**Calculated distance to the site's neighbours, change in volume per atom and density of states near the Fermi level of point defects in crystals that contain silicon**

This table gathers calculated values of distance to the site's neighbours, change in volume per atom and density of states near the Fermi level for 13 point defects in crystals that contain silicon. The calculations used LDA and were run in VASP.

<table>
<tr><th>crystal</th><th>crystal structure</th><th>defect</th><th>mean distance to neighbours (Å)</th><th>change in volume (%)</th><th>DOS within 0.4 eV of the Fermi level (states/eV per atom)</th></tr>
<tr><td>LaSi</td><td>Pnma</td><td>6.25% In</td><td>2.674</td><td>1.52</td><td>0.82</td></tr>
<tr><td>LaTi3Si4</td><td>Pm</td><td>12.5% Sb</td><td>2.816</td><td>3.35</td><td>0.60</td></tr>
<tr><td>TiNbSi4</td><td>F222</td><td>25% Zn</td><td>2.840</td><td>2.64</td><td>0.55</td></tr>
<tr><td>TiNiSi2</td><td>P4/mmm</td><td>12.5% Pd</td><td>2.664</td><td>1.54</td><td>0.49</td></tr>
<tr><td>WMoSi3Ge</td><td>P4mm</td><td>16.7% Zn, +2% biaxial strain in the (001) plane</td><td>2.677</td><td>1.45</td><td>0.38</td></tr>
<tr><td>PtSi</td><td>Pnma</td><td>25% Zn</td><td>2.657</td><td>0.19</td><td>0.30</td></tr>
<tr><td>SiSn</td><td>P3m1</td><td>Bi-doped, cell of 24 atoms</td><td>2.750</td><td>1.43</td><td>0.25</td></tr>
<tr><td>Si3Ge4Sn</td><td>R3m</td><td>25% As</td><td>2.471</td><td>1.34</td><td>0.25</td></tr>
<tr><td>CoSi2</td><td>fluorite</td><td>Zn-doped, cell of 24 atoms</td><td>2.431</td><td>2.41</td><td>0.24</td></tr>
<tr><td>ZrHf2TiSi8</td><td>Pm</td><td>Ga-doped, cell of 24 atoms</td><td>2.679</td><td>0.46</td><td>0.22</td></tr>
<tr><td>Si6GeC5</td><td>Pmm2</td><td>16.7% Ga</td><td>1.973</td><td>2.32</td><td>0.20</td></tr>
<tr><td>CoNiSi4</td><td>R-3m</td><td>6.25% Sn</td><td>2.598</td><td>3.40</td><td>0.20</td></tr>
<tr><td>Co2NiSi6</td><td>P-3m1</td><td>Zn-doped, cell of 36 atoms</td><td>2.420</td><td>1.78</td><td>0.19</td></tr>
</table>

As a general tendency, the density of states near the Fermi level is higher in crystals whose distance to the site's neighbours is larger. The trend does not hold for Ga-doped ZrHf2TiSi8 and PtSi with 25% Zn. Although Ga-doped ZrHf2TiSi8 has the larger distance to the site's neighbours (2.679 Å versus 2.657 Å), its density of states near the Fermi level of 0.22 states/eV per atom is lower than the 0.30 states/eV per atom of PtSi with 25% Zn.

Another counterexample comes from Bi-doped SiSn and TiNiSi2 with 12.5% Pd. Although Bi-doped SiSn shows the larger distance to the site's neighbours of the two, at 2.750 Å against 2.664 Å, its density of states near the Fermi level is lower, with 0.25 states/eV per atom for Bi-doped SiSn and 0.49 states/eV per atom for TiNiSi2 with 12.5% Pd. At the two ends of the density of states near the Fermi level range sit LaSi with 6.25% In, with 0.82 states/eV per atom, and Zn-doped Co2NiSi6, with 0.19 states/eV per atom. The mean density of states near the Fermi level comes to 0.21 states/eV per atom across the 3 crystals that contain cobalt, and to 0.41 states/eV per atom across the others.